Calculated maximum zone-centre phonon frequency without LO shift and mean nearest-neighbour distance across crystals of space group Cmmm

Using VASP with PBE, we calculated the maximum zone-centre phonon frequency without LO shift and mean nearest-neighbour distance of 9 crystals of space group Cmmm, and the results are collected in the table. Unlike the other columns, the mean atomic mass comes directly from the formula, not from calculation.

```
crystal  max. phonon at Γ, no LO shift (cm⁻¹)  mean nearest-neighbour distance (Å)  mean atomic mass (u)
ZnAg3                                     181                                2.882                    97
TiTa                                      172                                2.841                   114
Ti2AlGa                                   332                                2.806                    48
AgW                                       165                                2.705                   146
TaSbO4                                    706                                2.046                    61
ScTaO4                                    792                                2.013                    48
PtIrO4                                    721                                1.991                    75
WMoO4                                     699                                1.982                    57
SnSiO4                                    807                                1.854                    35
```

At 807 cm⁻¹, the maximum zone-centre phonon frequency without LO shift of SnSiO4 is the highest listed. AgW sits at the other end with 165 cm⁻¹. In general, a higher maximum zone-centre phonon frequency without LO shift goes with a lower mean atomic mass in this table.

Consider PtIrO4 and Ti2AlGa. Although the maximum zone-centre phonon frequency without LO shift of PtIrO4 is higher (721 cm⁻¹ against 332 cm⁻¹), its mean atomic mass is higher: 75 u against 48 u. The 5 crystals that contain oxygen have a mean maximum zone-centre phonon frequency without LO shift of 745 cm⁻¹, the others one of 212 cm⁻¹.